**Results for crystals that contain magnesium: onset of strong absorption and refractive index at 589 nm**

This table records the onset of strong absorption and refractive index at 589 nm obtained for 6 crystals that contain magnesium. All values were calculated with mBJ in VASP 6.6.1. The crystal structures had been relaxed with HSE06 before these calculations.

<table>
<tr><th>crystal</th><th>structure</th><th>onset of absorption above 10 per μm (eV)</th><th>refractive index at 589 nm</th></tr>
<tr><td>Mg3ZnS4</td><td>P-43m</td><td>5.3</td><td>1.986</td></tr>
<tr><td>Mg3BN3</td><td>P4/mmm</td><td>4.4</td><td>2.057</td></tr>
<tr><td>Mg3ZnSe2S2</td><td>Pm</td><td>4.8</td><td>2.077</td></tr>
<tr><td>Mg4GaInAg2S8</td><td>Amm2</td><td>3.9</td><td>2.145</td></tr>
<tr><td>MgGeP2</td><td>I-42d</td><td>2.9</td><td>3.056</td></tr>
<tr><td>MgBeGe2P4</td><td>I-4</td><td>2.8</td><td>3.220</td></tr>
</table>

At 3.220, MgBeGe2P4 showed the highest refractive index at 589 nm of the table. Mg3ZnS4 showed the lowest refractive index at 589 nm, at 1.986. Onset of strong absorption and refractive index at 589 nm tended to move in opposite directions: where the onset of strong absorption was higher, the refractive index at 589 nm was mostly lower. One exception was Mg3ZnSe2S2: its onset of strong absorption was higher than that of Mg3BN3 (4.8 eV against 4.4 eV), yet its refractive index at 589 nm was higher (2.077 against 2.057). Of the entries, 3 contain sulfur. Their mean refractive index at 589 nm was 2.069, compared with 2.778 for the others.